Using SevenNet and SevenNet-0, we calculated the lattice parameter c and volume per atom for 6 crystals of space group Fmm2 that contain tin, and the table shows the results. The average atomic mass comes from the chemical formula rather than from the calculations.

| crystal | c (Å) | volume per atom (Å³) | mean atomic mass (u) |
|---|---|---|---|
| HfSi2SnO8 | 15.038 | 23.62 | 40.11 |
| FeAg2SnS4 | 12.001 | 23.13 | 64.82 |
| Si3SnO8 | 13.738 | 20.31 | 27.58 |
| CoCu2SnS4 | 10.689 | 19.66 | 54.12 |
| CuAg6Pd5Sn4 | 10.072 | 17.57 | 107.36 |
| Hf3SnO8 | 10.611 | 11.49 | 65.18 |

There is a clear tendency here for a larger lattice parameter c to come with a larger volume per atom. Not every crystal fits. Si3SnO8 has a lattice parameter c of 13.738 Å and FeAg2SnS4 one of 12.001 Å, so the lattice parameter c of Si3SnO8 is larger. Yet the volume per atom of Si3SnO8 is smaller: 20.31 Å³ against 23.13 Å³. The 3 crystals that contain oxygen have a mean lattice parameter c of 13.129 Å, compared with 10.921 Å for the rest. Calculations like these cannot tell us whether all of these crystals can actually be made, and some of them exist only on paper.